# Calculated Fermi velocity and lattice parameter a of crystals of the CsCl type

Each of the 19 crystals of the CsCl type below was calculated with r2SCAN in VASP, and the table gives the resulting Fermi velocity and lattice parameter a.

```
crystal  mean Fermi velocity (×10⁵ m/s)  a (Å)
GeSb                              14.77  3.565
LiTl                              13.74  3.449
CuSn                              13.45  3.324
MgZn                              13.23  3.258
InAg                              12.46  3.458
CuSi                              12.23  2.976
TlBi                              11.43  3.955
InCu                              10.88  3.241
NaHg                              10.73  3.667
LiPd                               8.20  2.962
ZrPd                               5.17  3.341
CsK                                4.81  5.814
PtMo                               4.26  3.160
YAs                                4.09  3.573
TiRh                               3.59  3.094
ThLa                               3.57  4.093
ZrAu                               3.55  3.414
TiAl                               3.15  3.171
CdO                                1.46  2.900
```

Sorted by Fermi velocity, the crystals show no clear pattern in their lattice parameters a. Taking only the 3 crystals that contain copper, the mean Fermi velocity comes to 12.19 ×10⁵ m/s, against 7.39 ×10⁵ m/s for the remaining ones.